For 8 crystals that contain sulfur, the table gives the band gaps as calculated with PBE0@PBE in GPAW 26.7.0. We take the structures from an earlier relaxation with PBE+D3(BJ). The column for mean atomic mass comes from the formula alone.

```
crystal	structure	mean atomic mass (u)	band gap (eV)
Ga2In2Se3S	P3m1	79.8	1.70
Mo4Se7S	Cm	80.7	1.82
Sn2Se3S	Pm	84.4	1.83
Hf5Se2S8	P-3m1	87.1	1.90
SnSeS	C2/m	76.6	2.07
GaIn3S4	P3m1	67.8	2.29
Sn2SeS3	Cm	68.8	2.42
Zn2SO4	P2/c	32.4	4.30
```

The band gap ranges from 1.70 eV for Ga2In2Se3S to 4.30 eV for Zn2SO4. Most crystals that have a higher mean atomic mass show a smaller band gap. One departure is seen for Hf5Se2S8, whose mean atomic mass of 87.1 u is higher than the 79.8 u of Ga2In2Se3S, while its band gap of 1.90 eV is larger than the 1.70 eV of Ga2In2Se3S.